Minimum optical phonon frequency and density across a set of crystals that contain titanium

Listed below are minimum optical phonon frequency and density of 7 crystals that contain titanium. Every value was calculated with PBE+U using SIESTA 5.4.2.

| crystal | structure | min. optical phonon at Γ (cm⁻¹) | density (g/cm³) |
|---|---|---|---|
| MgTiO3 | R3c | 235.39 | 3.74 |
| TiSiO4 | Cmmm | 153.83 | 4.07 |
| SrTiO3 | cubic perovskite | 120.22 | 4.88 |
| TiO2 | P3_221 | -26.91 | 2.14 |
| TiO2 | P4_2/nmc | -86.72 | 4.31 |
| HfTiPb2O6 | Fm-3m | -118.26 | 9.00 |
| MgTiO3 | cubic perovskite | -215.42 | 3.46 |

Looking at the minimum optical phonon frequency alone, the range runs from -215.42 cm⁻¹ for MgTiO3 (cubic perovskite) to 235.39 cm⁻¹ for MgTiO3 (R3c). The minimum optical phonon frequency does not follow the density in any clear way across these crystals.

Reading the table: each phonon frequency listed with a minus sign is imaginary. Where one appears, the structure is not stable as given.